### A survey of density and elastic constant C13 in crystals of space group P-6m2

Calculations with SevenNet-l3i5 in SevenNet supplied the density and elastic constant C13 for the 21 crystals of space group P-6m2 listed here. The column for mean atomic mass stands apart from the others, since it is obtained from the formula alone.

| crystal | density (g/cm³) | mean atomic mass (u) | C13 (GPa) |
|---|---|---|---|
| InAgAu2 | 13.1 | 154.16 | 99 |
| Ru4SiPb | 11.7 | 106.59 | 179 |
| Ni4PtGe | 11.3 | 83.75 | 81 |
| Ta2Nb3N5 | 10.7 | 71.07 | 152 |
| TiTaCo6 | 10.2 | 72.80 | 164 |
| Cu2AuSn | 10.1 | 110.69 | 69 |
| VWC2 | 9.4 | 64.70 | 63 |
| NbAlWC | 9.2 | 78.93 | 135 |
| NbMoN2 | 8.5 | 54.22 | 243 |
| CrMo3C2N2 | 8.2 | 48.99 | 233 |
| ZrCo6Si3Ge3 | 7.5 | 57.46 | 111 |
| HfIn2CdO6 | 7.2 | 61.65 | 76 |
| ZnGa2PbO6 | 6.8 | 50.80 | 110 |
| Al3Cu5 | 6.1 | 49.83 | 67 |
| AlGaIn2Se6 | 5.2 | 80.02 | 34 |
| Sc2AlSb3 | 5.2 | 80.36 | 53 |
| BaSrHf2S6 | 5.1 | 77.43 | 18 |
| Ga2CdSiO6 | 5.1 | 37.59 | 30 |
| Y4Sb2S3 | 4.6 | 77.26 | 38 |
| Na2MnZnO4 | 3.6 | 28.79 | 40 |
| SrLi4CS | 2.1 | 22.78 | 12 |

The highest elastic constant C13 in the table belongs to NbMoN2 (243 GPa), the lowest to SrLi4CS (12 GPa). As a rule, though not without exceptions, the density rises with the elastic constant C13. One departure from the rule concerns NbMoN2 and InAgAu2. Although NbMoN2 has the higher elastic constant C13 (243 GPa, compared with 99 GPa), its density of 8.5 g/cm³ is lower than the 13.1 g/cm³ of InAgAu2. Separating out the 3 crystals that contain nitrogen gives an average elastic constant C13 of 209 GPa for this group and 77 GPa for all others.